Densities of states near the Fermi level in a set of crystals of two elements

For 15 crystals of two elements, I computed the densities of states near the Fermi level with GPAW at the r2SCAN level, and the results are collected in the following table. The geometry of each crystal comes from a prior relaxation with PBE. I obtained the mean atomic mass from the formula, not from the calculations.

| crystal | mean atomic mass (u) | DOS within 0.2 eV of the Fermi level (states/eV per atom) |
|---|---|---|
| TaN (P-62m) | 97.5 | 0.086 |
| HfSi (Pnma) | 103.3 | 0.199 |
| ZrSi2 (Cmcm) | 49.1 | 0.214 |
| BaAl4 (I4/mmm) | 49.1 | 0.242 |
| TiSi (Pnma) | 38.0 | 0.277 |
| AlNi (P2_13) | 42.8 | 0.285 |
| LiAl3 (I4/mmm) | 22.0 | 0.313 |
| TiSi2 (Fddd) | 34.7 | 0.345 |
| NbGe2 (P6_222) | 79.4 | 0.417 |
| YAl2 (cubic Laves) | 47.6 | 0.529 |
| ZrFe2 (cubic Laves) | 67.6 | 0.554 |
| NbW (Cmme) | 138.4 | 0.641 |
| Fe2As (P4/nmm) | 62.2 | 0.663 |
| LiNi (CsCl type) | 32.8 | 0.690 |
| TiTe (NiAs type) | 87.7 | 0.712 |

Among these crystals, the density of states near the Fermi level reaches its maximum of 0.712 states/eV per atom for TiTe and its minimum of 0.086 states/eV per atom for TaN. The mean atomic mass does not follow the density of states near the Fermi level in any evident way here. Averaged over the 4 crystals that contain silicon, the density of states near the Fermi level is 0.259 states/eV per atom. For the rest of the table, the mean is 0.467 states/eV per atom.